## Change in volume per atom, substitution energy and distance to the site's neighbours for point defects in crystals that contain germanium

For this exercise, 13 point defects in crystals that contain germanium were calculated with PET-OMat-S in UPET, and the table gives their change in volume per atom, substitution energy and distance to the site's neighbours.

```json
[
  {"crystal": "HfGeO4", "crystal structure": "F-43m", "defect": "In-doped, cell of 24 atoms", "change in volume (%)": -9.004, "substitution energy (eV)": 8.27, "mean distance to neighbours (Å)": 2.0638},
  {"crystal": "Si5Ge6Sn", "crystal structure": "P3m1", "defect": "B-doped, cell of 36 atoms", "change in volume (%)": -2.480, "substitution energy (eV)": 0.74, "mean distance to neighbours (Å)": 2.1577},
  {"crystal": "Si4Ge2C", "crystal structure": "Cm", "defect": "Co-doped, cell of 28 atoms", "change in volume (%)": -2.308, "substitution energy (eV)": 1.01, "mean distance to neighbours (Å)": 1.8950},
  {"crystal": "GeSn6C5", "crystal structure": "P3m1", "defect": "Al-doped, cell of 36 atoms", "change in volume (%)": -1.748, "substitution energy (eV)": -1.54, "mean distance to neighbours (Å)": 1.9267},
  {"crystal": "Si7Ge5", "crystal structure": "R3", "defect": "P-doped, cell of 24 atoms", "change in volume (%)": -1.056, "substitution energy (eV)": 0.14, "mean distance to neighbours (Å)": 2.3775},
  {"crystal": "Si9GeC4", "crystal structure": "Cm", "defect": "P-doped, cell of 28 atoms", "change in volume (%)": -0.362, "substitution energy (eV)": -0.14, "mean distance to neighbours (Å)": 1.8697},
  {"crystal": "La3CuGeSe7", "crystal structure": "P6_3", "defect": "As-doped, cell of 24 atoms", "change in volume (%)": -0.077, "substitution energy (eV)": 1.88, "mean distance to neighbours (Å)": 2.3527},
  {"crystal": "Si2Ge3C", "crystal structure": "P3m1", "defect": "Ga-doped, cell of 24 atoms", "change in volume (%)": 0.159, "substitution energy (eV)": 0.26, "mean distance to neighbours (Å)": 2.3845},
  {"crystal": "SiGe5", "crystal structure": "C222_1", "defect": "Mn-doped, cell of 24 atoms", "change in volume (%)": 0.436, "substitution energy (eV)": 1.61, "mean distance to neighbours (Å)": 2.4265},
  {"crystal": "Ge3Sn2", "crystal structure": "Cm", "defect": "As-doped, cell of 30 atoms", "change in volume (%)": 0.582, "substitution energy (eV)": 0.04, "mean distance to neighbours (Å)": 2.6391},
  {"crystal": "NiPdSiGe", "crystal structure": "P2_1", "defect": "Pt-doped, cell of 32 atoms", "change in volume (%)": 1.502, "substitution energy (eV)": -0.26, "mean distance to neighbours (Å)": 2.6649},
  {"crystal": "TiNbGe4", "crystal structure": "Amm2", "defect": "Mg-doped, cell of 30 atoms", "change in volume (%)": 1.534, "substitution energy (eV)": 1.88, "mean distance to neighbours (Å)": 2.8488},
  {"crystal": "LaAl2Ge2", "crystal structure": "P-3m1", "defect": "Sb-doped, cell of 30 atoms", "change in volume (%)": 1.767, "substitution energy (eV)": 0.39, "mean distance to neighbours (Å)": 2.7601}
]
```

In this set, no crystal has a substitution energy above that of In-doped HfGeO4 (8.27 eV), and none has one below that of Al-doped GeSn6C5 (-1.54 eV). If we sort the crystals by substitution energy, the change in volume per atom goes up and down without a clear pattern. These are neutral defects. Their energies are for exchange of atoms with the pure elements.